Calculated volume per atom, bulk modulus and density of crystals that contain indium

The table below lists the volume per atom, bulk modulus and density of 7 crystals that contain indium, as I calculated them with RPBE in VASP. The column with the mean atomic mass is taken from the formula, not from the calculations.

```
crystal	structure	volume per atom (Å³)	bulk modulus (GPa)	mean atomic mass (u)	density (g/cm³)
InP	zinc blende	27.220	54.23	72.90	4.4
Ga3InAs4	P-43m	26.018	51.44	77.96	5.0
In2AsP	P-4m2	28.901	48.57	83.88	4.8
GaInAs2	P-4m2	27.484	48.37	83.60	5.1
InAs	zinc blende	30.633	43.74	94.87	5.1
InSb	wurtzite	37.877	32.55	118.29	5.2
InSb	zinc blende	37.876	32.47	118.29	5.2
```

The volume per atom ranges from 26.018 Å³ for Ga3InAs4 to 37.877 Å³ for InSb (wurtzite). The mean atomic mass tends to grow with the volume per atom, with some exceptions. One deviation concerns InP and Ga3InAs4: with 27.220 Å³ against 26.018 Å³, InP has the larger volume per atom, yet its mean atomic mass, 72.90 u, is lower than the 77.96 u of Ga3InAs4. For the crystals that contain arsenic, 4 in all, the volume per atom averages 28.259 Å³, while the others average 34.324 Å³. For InP 27.220 Å³, InAs 30.633 Å³, InSb (zinc blende) 37.876 Å³, I find the volume per atom rising with each step down the group.

Because RPBE usually overestimates volumes slightly, the densities given here are likely slightly below measured values.